The table lists the band gap, ionisation energy and electron affinity of 6 films that contain rubidium. All values were calculated with SCAN in VASP. Before these calculations, the structures were relaxed with another method. That method was PBEsol.

```
crystal	crystal structure	film	band gap (eV)	ionisation energy (eV)	electron affinity (eV)
RbNaLi2O2(100)	Pmn2_1	5.2 Å	1.69	2.74	1.05
Rb2S(010)	Pnma	7.6 Å	1.78	2.87	1.09
RbBr(001)	rock salt	6.8 Å	5.04	6.13	1.09
RbLiSe(100)	P4/nmm	20.5 Å	2.72	4.12	1.40
RbGeCl3(100)	P2_1/m	16.4 Å	4.09	6.10	2.01
Rb2PdCl6(111)	Fm-3m	5.7 Å	1.86	7.07	5.21
```

In most cases, the crystal with the higher ionisation energy also has the larger band gap. Rb2PdCl6(111) and RbGeCl3(100) go against this tendency. The ionisation energy of Rb2PdCl6(111) is higher, at 7.07 eV against 6.10 eV. Yet its band gap is smaller, at 1.86 eV against 4.09 eV.